Net spin moments per atom of crystals that contain titanium

For 11 crystals that contain titanium we calculated the net spin moments per atom with vdW-DF-C09, using SIESTA 5.4.2. The results are collected in the table below. Keep in mind that the geometries come from an earlier relaxation with PBE. The mean atomic mass follows from the formula, so it does not depend on the method used.

```
crystal             net moment per atom (μB)  mean atomic mass (u)
TiFeO3 (R3m)                            0.00                  30.3
Ti2NbPbO6 (R32)                         0.00                  49.2
Ti3Ag (Cu3Au type)                      0.00                  62.9
TiFe2BiO6 (R3)                          0.02                  46.5
TiRu2BiO6 (R3)                          0.10                  55.5
LuScTi2O6 (P-3m1)                       0.11                  41.2
TiTaO4 (Cmmm)                           0.11                  48.8
ZrTi2PbO6 (R32)                         0.15                  49.0
TiCo4W (P-6m2)                          0.29                  77.9
Ti2TaCo8W (P3m1)                        0.29                  77.7
TiFeO3 (R-3)                            0.80                  30.3
```

The net spin moment per atom and the mean atomic mass of these crystals do not follow each other in any clear way.